**Values of ionisation energy, minimum direct gap and electron affinity for films with (010) faces that contain phosphorus**

The table lists ionisation energy, minimum direct gap and electron affinity for 10 films with (010) faces that contain phosphorus. All values were calculated with HSE06@PBE in GPAW 26.7.0. The crystal structures had been relaxed beforehand with r2SCAN.

| crystal | crystal structure | film | ionisation energy (eV) | minimum direct gap (eV) | electron affinity (eV) |
|---|---|---|---|---|---|
| AlB3P2N2(010) | Cm | 7.6 Å | 5.3 | 1.91 | 3.7 |
| CdP2(010) | Pna2_1 | 8.2 Å | 5.3 | 1.45 | 4.0 |
| Al2PN(010) | Cm | 15.6 Å | 6.0 | 3.43 | 2.8 |
| Ga3Sb2P(010) | Imm2 | 18.7 Å | 4.8 | 0.92 | 4.0 |
| Al2GaAsP2(010) | Imm2 | 5.9 Å | 5.9 | 1.29 | 4.8 |
| GaIn2AsP2(010) | Imm2 | 6.1 Å | 5.3 | 1.41 | 4.2 |
| AlIn2As2P(010) | Imm2 | 18.7 Å | 5.3 | 1.53 | 3.8 |
| Al2GaAs2P(010) | Imm2 | 17.8 Å | 5.7 | 2.27 | 4.0 |
| Al2In3As3P2(010) | Cm | 8.3 Å | 5.7 | 2.10 | 3.8 |
| Ga4InP5(010) | Cm | 7.8 Å | 5.8 | 2.19 | 3.8 |

Crystals with a larger minimum direct gap mostly have a smaller electron affinity. The rule has exceptions. The tendency fails for Al2GaAs2P(010) and AlB3P2N2(010). The minimum direct gap is 2.27 eV for Al2GaAs2P(010) and 1.91 eV for AlB3P2N2(010). The electron affinity is 4.0 eV for Al2GaAs2P(010) and 3.7 eV for AlB3P2N2(010), so that of Al2GaAs2P(010) is larger. The electron affinity is largest for Al2GaAsP2(010) (4.8 eV). It is smallest for Al2PN(010) (2.8 eV).